Table of change in volume per atom and distance to the site's neighbours for boron-doped crystals

This table gives calculated change in volume per atom and distance to the site's neighbours for 19 boron-doped crystals. The calculations used LDA and were run in CP2K.

| crystal | crystal structure | defect | change in volume (%) | mean distance to neighbours (Å) |
|---|---|---|---|---|
| Si5Ge3 | P3m1 | B-doped, cell of 32 atoms | -2.68 | 2.104 |
| Si3Ge4Sn | Pmm2 | B-doped, cell of 32 atoms | -2.73 | 2.100 |
| Si13Sn | R3 | B-doped, cell of 28 atoms | -3.12 | 2.090 |
| Si5Ge3C2 | R3m | B-doped, cell of 30 atoms | 0.83 | 2.099 |
| SiC | P6_3mc | B-doped, cell of 32 atoms | 1.38 | 1.929 |
| Si2Ge5Sn | P3m1 | B-doped, cell of 32 atoms | -2.88 | 2.139 |
| Si2GeSnC2 | P3m1 | B-doped, cell of 24 atoms | 1.30 | 2.107 |
| Si3Ge5Sn2 | R3m | B-doped, cell of 30 atoms | -2.97 | 2.137 |
| Si5Sn | P3m1 | B-doped, cell of 24 atoms | -3.98 | 2.086 |
| GeSn | zinc blende | B-doped, cell of 32 atoms | -4.44 | 2.126 |
| Si7Ge6C | R3 | B-doped, cell of 28 atoms | -2.77 | 2.072 |
| Si2GeC | R3m | B-doped, cell of 28 atoms | 1.93 | 2.038 |
| ZnCu2GeSe4 | I-4 | B-doped, cell of 32 atoms | -1.85 | 2.111 |
| Si | Cmcm | B-doped, cell of 36 atoms | -2.67 | 2.036 |
| Si3Ge2 | R-3m | B-doped, cell of 30 atoms | -2.80 | 2.098 |
| Si6SnC | P-42m | B-doped, cell of 32 atoms | -2.76 | 1.721 |
| Si7Ge3 | Cm | B-doped, cell of 30 atoms | -3.13 | 2.046 |
| Si13Ge | Cm | B-doped, cell of 28 atoms | -3.29 | 2.043 |
| Si4Ge7Sn | P3m1 | B-doped, cell of 36 atoms | -2.52 | 2.169 |

At 2.169 Å, B-doped Si4Ge7Sn has the largest distance to the site's neighbours in the table, and B-doped Si6SnC, at 1.721 Å, has the smallest. The change in volume per atom and the distance to the site's neighbours of these crystals show no evident connection. A mean distance to the site's neighbours of 2.099 Å is found for the 14 crystals that contain germanium, against 1.972 Å for all others in the table.